Here are the Young's modulus and Poisson's ratio I got for 8 crystals that contain germanium. All values were calculated in VASP with PBEsol.

| crystal | structure | Young's modulus (GPa) | Poisson's ratio |
|---|---|---|---|
| CuAgPdGe | F-43m | 57.30 | 0.432 |
| Hf5GeN8 | Pm | 120.96 | 0.348 |
| HfZn2GeO6 | R3 | 247.87 | 0.305 |
| Hf3GeO8 | Immm | 273.33 | 0.296 |
| GeSb | rock salt | 93.33 | 0.278 |
| Fe3GeC | Pm-3m | 392.24 | 0.262 |
| SiGeO4 | Cmmm | 413.35 | 0.237 |
| MoGe2 | I4/mmm | 336.80 | 0.188 |

Crystals with a higher Young's modulus mostly had a lower Poisson's ratio. This did not hold for HfZn2GeO6 compared with GeSb. With a higher Young's modulus of 247.87 GPa against 93.33 GPa, HfZn2GeO6 still had a higher Poisson's ratio, 0.305 against 0.278.